**Computed band gap, ionisation energy and electron affinity for a set of films with (010) faces that contain nitrogen**

Calculated band gap, ionisation energy and electron affinity are given below for 12 films with (010) faces that contain nitrogen. All values were obtained with LDA using CP2K 2026.2. These calculations start from structures that had already been relaxed with PBEsol.

\begin{tabular}{lrrrrr}
\hline
crystal & crystal structure & film & band gap (eV) & ionisation energy (eV) & electron affinity (eV) \\
\hline
GaPN2O(010) & Cm & 17.6 Å & 2.8 & 7.52 & 4.684 \\
Si2N2O(010) & Cmc2\_1 & 11.0 Å & 3.4 & 7.02 & 3.609 \\
ZnGeN2(010) & P2\_1/c & 9.6 Å & 1.6 & 6.16 & 4.553 \\
B4PN3(010) & Cm & 5.4 Å & 2.5 & 5.93 & 3.414 \\
GaAl3N4(010) & Cm & 4.7 Å & 1.8 & 5.67 & 3.846 \\
TiSiN2O(010) & Cc & 11.6 Å & 1.8 & 5.52 & 3.697 \\
GaInN2(010) & – & 12 Å, In at the surface & 0.5 & 5.49 & 4.949 \\
AlBN2(010) & Pmc2\_1 & 10.0 Å & 2.1 & 5.45 & 3.366 \\
Ti2N2O(010) & Cmc2\_1 & 6.0 Å & 2.1 & 5.04 & 2.892 \\
ScInN2(010) & C2/m & 6.5 Å & 0.3 & 4.72 & 4.413 \\
Sc2InN3(010) & Immm & 4.5 Å & 1.4 & 4.52 & 3.137 \\
ScGa2InN4(010) & – & 12 Å, Sc at the surface & 1.0 & 3.78 & 2.776 \\
\hline
\end{tabular}

There is a broad tendency for the ionisation energy and the band gap to rise together, with some exceptions. Compare ZnGeN2(010) and AlBN2(010): the ionisation energy is higher for ZnGeN2(010) (6.16 eV as opposed to 5.45 eV), yet the band gap of ZnGeN2(010) is smaller, at 1.6 eV against 2.1 eV. The same departure is seen for GaAl3N4(010) relative to Ti2N2O(010), where GaAl3N4(010) has the higher ionisation energy (5.67 eV against 5.04 eV) and yet a band gap that is smaller (1.8 eV versus 2.1 eV). Averaged over the 4 crystals that contain indium, the band gap is 0.8 eV, compared with 2.3 eV for the others.